### Results of a calculation of band gaps for crystals of space group P2_1/c

We calculated the band gaps of 10 crystals of space group P2_1/c with LDA as implemented in GPAW 26.7.0, and the table that follows reports the values obtained. Before these calculations, the crystal structures had been relaxed with PBEsol. Unlike the other columns, the mean atomic mass was not calculated but derived from the formula of each crystal.

| crystal | mean atomic mass (u) | band gap (eV) |
|---|---|---|
| LiBO2 | 12.4 | 5.6 |
| ZrHfO4 | 55.6 | 3.6 |
| CaMgO4 | 21.4 | 3.4 |
| TiGeO4 | 30.7 | 1.4 |
| CsInSe3 | 96.9 | 1.2 |
| IrP2 | 84.7 | 0.7 |
| NaSb | 72.4 | 0.3 |
| Ca2TaBiO6 | 56.6 | 0.0 |
| PdPtSe4 | 102.9 | 0.0 |
| PdSeS | 72.5 | 0.0 |

A close match in mean atomic mass between ZrHfO4 and Ca2TaBiO6, 55.6 u compared with 56.6 u, does not carry over to the band gap, which is 3.6 eV for the former and 0.0 eV for the latter. A general tendency emerges from the data, in that a smaller band gap is usually found in crystals with a higher mean atomic mass. One pair that departs from this trend is CsInSe3 and Ca2TaBiO6. Although the mean atomic mass of CsInSe3 is higher (96.9 u compared with 56.6 u), its band gap of 1.2 eV is larger than the 0.0 eV found for Ca2TaBiO6. For the 5 crystals that contain oxygen, the mean band gap is 2.8 eV, and for all other crystals in the table it is 0.4 eV.